The table below gives the distance to the site's neighbours and change in volume per atom of 11 point defects in crystals that contain arsenic. I calculated all values with GFN1-xTB in tblite.

```
crystal     crystal structure                                                            defect  mean distance to neighbours (Å)  change in volume (%)
Al3AsP2                  Imm2                                        Pb-doped, cell of 30 atoms                             2.75                   3.2
Al3As2P                    Cm                                        Cd-doped, cell of 36 atoms                             2.68                   1.9
Al2Ga2AsP3               Fmm2                                        Sn-doped, cell of 32 atoms                             2.64                   1.2
Al4As3P                  Pmm2                                        Te-doped, cell of 32 atoms                             2.62                   3.2
Ga3AlAs4                 Amm2                                                          16.7% Ge                             2.57                   1.3
InAs                    I-4m2  P-doped, −3% biaxial strain in the (001) plane, cell of 32 atoms                             2.57                  -0.4
Al3Ga3AsP5                 Cm                                        Zn-doped, cell of 24 atoms                             2.52                   0.7
Al5GaAs6                   Cm                                         S-doped, cell of 36 atoms                             2.45                   0.7
AlGaInAs3                P3m1                                        Si-doped, cell of 24 atoms                             2.32                  -1.9
GaAs                 wurtzite                                                           12.5% C                             2.15                  -7.3
BAs                     I-4m2                    25% C, −0.8% biaxial strain in the (001) plane                             2.07                  -1.5
```

Of the crystals in the table, 8 contain aluminium. Their mean change in volume per atom is 1.3 %, compared with -3.1 % for the remaining ones. The table shows a general trend of larger changes in volume per atom in crystals with larger distances to the site's neighbours. Cd-doped Al3As2P does not fit this tendency: its distance to the site's neighbours is larger than that of Te-doped Al4As3P (2.68 Å against 2.62 Å), yet its change in volume per atom is smaller (1.9 % against 3.2 %).